**A comparison of distance to the site's neighbours and change in volume per atom across point defects in crystals that contain tungsten**

This section turns to 13 point defects in crystals that contain tungsten, whose distance to the site's neighbours and change in volume per atom were computed with PBE as implemented in the unnamed code and are listed in the table that follows.

| crystal | crystal structure | defect | mean distance to neighbours (Å) | change in volume (%) |
|---|---|---|---|---|
| ZrHfTi2W8 | P3m1 | 16.7% Nb | 3.16 | 0.058 |
| TaW2 | Fmmm | 12.5% Nb, −1.2% biaxial strain in the (001) plane | 2.97 | 0.697 |
| Al5W | P6_322 | In-doped, cell of 36 atoms | 2.86 | 1.393 |
| TiW7 | P2/m | V-doped, cell of 32 atoms | 2.73 | −0.453 |
| WMoSi3Ge | Amm2 | Al-doped, cell of 36 atoms | 2.66 | −0.089 |
| CoWP | Pnma | Zn-doped, cell of 24 atoms | 2.40 | 1.592 |
| WN | WC type | 25% Sb | 2.39 | 11.265 |
| Zr3TiWC5 | R3m | 11.1% Hf | 2.30 | −0.192 |
| HfWO4 | Cmmm | 25% Sb, −1% biaxial strain in the (001) plane | 2.25 | 2.501 |
| TaWMoN3 | R3 | Nb-doped, +0.75% biaxial strain in the (0001) plane, cell of 24 atoms | 2.23 | 0.117 |
| WMoO6 | P4/mmm | Nb-doped, cell of 32 atoms | 1.97 | 1.233 |
| Ti3WO8 | Cmmm | N-doped, cell of 24 atoms | 1.96 | 0.324 |
| SrWO4 | I4_1/a | N-doped, cell of 24 atoms | 1.86 | 0.690 |

For the crystals considered here, knowing the distance to the site's neighbours says little about the change in volume per atom, as no consistent relation between them can be seen.